Computed minimum direct gaps across crystals of space group P4/mmm

Listed are 8 crystals of space group P4/mmm together with their minimum direct gaps. The numbers come from calculations with HSE06, run in VASP. The geometries used here come from an earlier relaxation with PBE, not with the method that produced the tabulated values. The mean atomic mass column is derived from the formula and is not a computed property.

```
crystal    minimum direct gap (eV)  mean atomic mass (u)
LiCuI2                        2.92                    81
Rb2Hf2O5                      3.35                    68
ScAlBi2O6                     2.20                    59
BaSrZr2O6                     5.09                    50
SnPbB12                       1.33                    33
GePbB12                       0.97                    29
SiPbB12                       0.87                    26
ScAlN2                        1.86                    25
```

The minimum direct gap spans a range from 0.87 eV for SiPbB12 up to 5.09 eV for BaSrZr2O6, which mark the smallest and largest values in the set. As a rough rule in this set, the larger the minimum direct gap, the higher the mean atomic mass, with some pairs breaking the pattern. There are exceptions, BaSrZr2O6 among them. Its minimum direct gap (5.09 eV) is larger than that of LiCuI2 (2.92 eV), while its mean atomic mass (50 u) is lower than that of LiCuI2 (81 u). The series SiPbB12 0.87 eV, GePbB12 0.97 eV, SnPbB12 1.33 eV replaces one element by the next one down its group each time. The minimum direct gap increases at each step. If you separate out the 3 crystals that contain lead, their mean minimum direct gap comes to 1.06 eV. The remaining crystals have a mean of 3.08 eV.